Films with (110) faces that contain calcium: band gap, work function and mean nearest-neighbour distance

The table below gives calculated band gap, work function and mean nearest-neighbour distance for 7 films with (110) faces that contain calcium, obtained with PBEsol as implemented in Quantum ESPRESSO.

| crystal | crystal structure | film | band gap (eV) | work function (eV) | mean nearest-neighbour distance (Å) |
|---|---|---|---|---|---|
| Ca(110) | fcc | 5.8 Å | 0.000 | 2.840 | 3.727 |
| BaCa(110) | CsCl type | 19.6 Å | 0.000 | 2.477 | 3.932 |
| Sr2Ca3(110) | – | 10 Å, Sr at the surface | 0.000 | 2.647 | 3.807 |
| Ba2Ca3(110) | – | 10 Å, Ba at the surface | 0.000 | 2.413 | 3.798 |
| Ca3La2(110) | – | 10 Å, La at the surface | 0.000 | 2.748 | 3.750 |
| CaHg(110) | CsCl type | 13.1 Å | 0.000 | 3.274 | 3.178 |
| CaHfZnIr(110) | F-43m | 9.4 Å | 0.000 | 3.189 | 2.699 |

BaCa(110) has the largest mean nearest-neighbour distance of all entries, at 3.932 Å. At the other end is CaHfZnIr(110), with 2.699 Å. There is a broad tendency for a larger mean nearest-neighbour distance to go with a smaller work function. One counter-example is BaCa(110), whose mean nearest-neighbour distance of 3.932 Å is larger than the 3.798 Å of Ba2Ca3(110). Even so, its work function is larger, at 2.477 eV compared with 2.413 eV.